The table below lists the effective hole mass and effective electron mass of 6 sheets that contain molybdenum, as calculated with LDA in SIESTA. Before the values were computed, the structures were relaxed with PBE+D3(BJ).

| crystal | form | hole mass (mₑ) | electron mass (mₑ) |
|---|---|---|---|
| WMoSe3S | single layer | 0.6 | 0.49 |
| WMo2Se3S3 | single layer | 0.6 | 0.55 |
| WMoSeS3 | single layer | 0.5 | 0.46 |
| W3MoS8 | 2 layers | 0.9 | 0.65 |
| WMoSe4 | single layer | 0.6 | 0.51 |
| MoSeS | 3 layers | 0.9 | 0.54 |

Crystals with a larger effective electron mass are generally found to have a larger effective hole mass as well, although the trend is not followed in every case. An exception to this is found in WMo2Se3S3 and MoSeS. The effective electron mass of WMo2Se3S3 is larger (0.55 mₑ against 0.54 mₑ), yet its effective hole mass is smaller, at 0.6 mₑ compared with 0.9 mₑ. The largest effective electron mass in the table is found for W3MoS8, at 0.65 mₑ, and the smallest effective electron mass for WMoSeS3, at 0.46 mₑ.